The calculations covered 6 films with (110) faces that contain oxygen. They were done in GPAW with RPBE. The table records the minimum direct gap, electron affinity and ionisation energy for each. We did not relax the structures here. That had been done earlier with PBE.

| crystal | crystal structure | film | minimum direct gap (eV) | electron affinity (eV) | ionisation energy (eV) |
|---|---|---|---|---|---|
| SiCO4(110) | C222_1 | 9.0 Å | 4.9 | 3.544 | 8.4 |
| SiGeO4(110) | C222_1 | 15.2 Å | 4.3 | 3.606 | 7.8 |
| ZrTiO4(110) | Pmc2_1 | 3.6 Å | 3.5 | 3.583 | 7.1 |
| Mg5Zn2O7(110) | – | 10 Å, Zn at the surface | 1.3 | 4.270 | 5.5 |
| MgO(110) | – | 10 Å, Mg at the surface | 2.1 | 2.369 | 4.5 |
| NaAgO(110) | half-Heusler | 6.0 Å | 0.5 | 3.237 | 3.7 |

A higher ionisation energy generally went with a larger minimum direct gap. This was a tendency, not a strict rule. An exception appeared with Mg5Zn2O7(110). Its ionisation energy of 5.5 eV exceeded the 4.5 eV of MgO(110). Its minimum direct gap of 1.3 eV was nonetheless smaller than that of MgO(110), which was 2.1 eV. SiCO4(110) had the largest minimum direct gap in the table, 4.9 eV. NaAgO(110) had the smallest, 0.5 eV.